This table covers 9 crystals of space group Cm. For each, it gives the mean nearest-neighbour distance and Poisson's ratio. We calculated them with MACE-MPA-0 in MACE.

```
crystal      mean nearest-neighbour distance (Å)  Poisson's ratio
Ga2Ni3Sn2                                  2.504           0.3225
Al5CoNi                                    2.493           0.3754
Al2GaAs3                                   2.476           0.3066
Si3GeSn2                                   2.475           0.3285
AlGa3InAs4N                                2.307           0.3035
GaIn2N3                                    2.058           0.2860
Na4SiGeO6                                  1.895           0.2765
MgZnGe2O6                                  1.823           0.2869
GeB4                                       1.787           0.2726
```

The Poisson's ratio ranges from 0.2726 for GeB4 to 0.3754 for Al5CoNi. Crystals with a larger mean nearest-neighbour distance mostly have a higher Poisson's ratio as well. Ga2Ni3Sn2 and Al5CoNi go against this trend. Ga2Ni3Sn2 has the larger mean nearest-neighbour distance of the two, 2.504 Å against 2.493 Å. Yet its Poisson's ratio is lower: 0.3225 against 0.3754.